Table of volume per atom and density for crystals that contain tin

This entry holds the volume per atom and density of 12 crystals that contain tin, as calculated with PBE+D3(BJ) in GPAW.

```
crystal               volume per atom (Å³)  density (g/cm³)
Zr2Sn2Se3S5 (Pm)                     23.40              4.8
HfSn3S8 (C2/m)                       22.41              4.9
SnSe2 (Ibam)                         31.29              4.9
Sn4Se3S5 (P3m1)                      23.54              5.1
GeSn4Se5S5 (P3m1)                    23.26              5.2
Ge2Sn2TeSe3S4 (P3m1)                 22.66              5.3
Sn3Te2S4 (P3m1)                      24.90              5.5
ReSnS4 (P-6m2)                       19.55              6.1
Nb2WSnSe4S4 (Pmm2)                   20.50              6.3
Cd4SiSnO8 (F-43m)                    13.00              6.6
PtSnSe2S2 (Pm)                       21.19              7.0
In4Cu3Sn (P4mm)                      19.21              8.3
```

Of all entries, SnSe2 shows the largest volume per atom (31.29 Å³) and Cd4SiSnO8 the smallest (13.00 Å³). In most pairs of crystals, the one with the larger volume per atom has the lower density. Sn3Te2S4 and HfSn3S8 go against this tendency. Sn3Te2S4 has the larger volume per atom (24.90 Å³ against 22.41 Å³), yet its density is higher (5.5 g/cm³ against 4.9 g/cm³). One might expect Sn3Te2S4 to be less dense than HfSn3S8, given its larger volume per atom. It is denser because its atoms are heavier on average: 82 u versus 66 u. With density being mean atomic mass over volume per atom, that is the full explanation. A pair close in volume per atom but not in density is ReSnS4 and In4Cu3Sn: volume per atom 19.55 Å³ and 19.21 Å³, density 6.1 g/cm³ and 8.3 g/cm³. Taking the 7 crystals that contain selenium separately, their mean volume per atom comes to 23.69 Å³, while the others average 19.81 Å³. The calculations do not establish that each of these crystals can be made. Some of them are, for now, only on paper.